This entry records density and minimum direct gap for 7 crystals of space group P4/mmm. None of the values are measured: each comes from an r2SCAN calculation in VASP 6.6.1.

| crystal | density (g/cm³) | minimum direct gap (eV) |
|---|---|---|
| RbMg4As2P | 2.98 | 1.8 |
| Ca2SeS | 3.21 | 2.7 |
| LiTi2AlO6 | 3.44 | 1.7 |
| Cs2PtCl4 | 3.85 | 2.3 |
| Ba2SO | 4.79 | 2.0 |
| ScAl2GaN4 | 4.92 | 1.2 |
| BaHfGa2O6 | 8.12 | 3.0 |

No obvious pattern links the minimum direct gap of these crystals to their density. The density is highest for BaHfGa2O6 (8.12 g/cm³) and lowest for RbMg4As2P (2.98 g/cm³).